# Point defects in crystals that contain oxygen and their calculated maximum atomic spin moment and gap between filled and empty levels

The table below lists the maximum atomic spin moment and gap between filled and empty levels of 10 point defects in crystals that contain oxygen, calculated with HSE06 in the unnamed plane-wave code. The calculations were performed on crystal structures that had first been relaxed with r2SCAN.

| crystal | crystal structure | defect | max. spin moment of an atom (μB) | gap between filled and empty levels (eV) |
|---|---|---|---|---|
| YScTa2O8 | P2 | Zr-doped, cell of 48 atoms | 0.07 | 0.000 |
| KNbO3 | P4mm | K vacancy, cell of 29 atoms | 0.16 | 0.000 |
| Li2O | antifluorite | H-doped, cell of 48 atoms | 0.02 | 0.000 |
| GaBO3 | R-3c | Be-doped, cell of 40 atoms | 0.19 | 0.417 |
| NiMoO4 | P2/c | Fe-doped, cell of 24 atoms | 3.51 | 0.871 |
| Sr2CrClO4 | Pbcm | O vacancy (site 2 of 2), cell of 31 atoms | 1.99 | 1.615 |
| HfTi2VO8 | Pm | Ti vacancy (site 1 of 2), cell of 23 atoms | 0.68 | 1.753 |
| Nb2O5 | Pbam | Sn-doped, cell of 28 atoms | 0.72 | 2.059 |
| CaTiO3 | Pnma | V-doped, cell of 40 atoms | 0.83 | 2.538 |
| Mg2ZnO3 | P-3m1 | Cu-doped, cell of 36 atoms | 0.76 | 3.260 |

On the whole, the maximum atomic spin moment is larger where the gap between filled and empty levels is larger. The tendency does not hold for Sn-doped Nb2O5 and Fe-doped NiMoO4. The gap between filled and empty levels is 2.059 eV for Sn-doped Nb2O5 and 0.871 eV for Fe-doped NiMoO4, but the maximum atomic spin moment of Sn-doped Nb2O5, 0.72 μB, is smaller than the 3.51 μB of Fe-doped NiMoO4. A further exception is found for Cu-doped Mg2ZnO3 and the O vacancy in Sr2CrClO4. Although Cu-doped Mg2ZnO3 has the larger gap between filled and empty levels (3.260 eV against 1.615 eV), its maximum atomic spin moment of 0.76 μB is smaller than that of the O vacancy in Sr2CrClO4, which is 1.99 μB.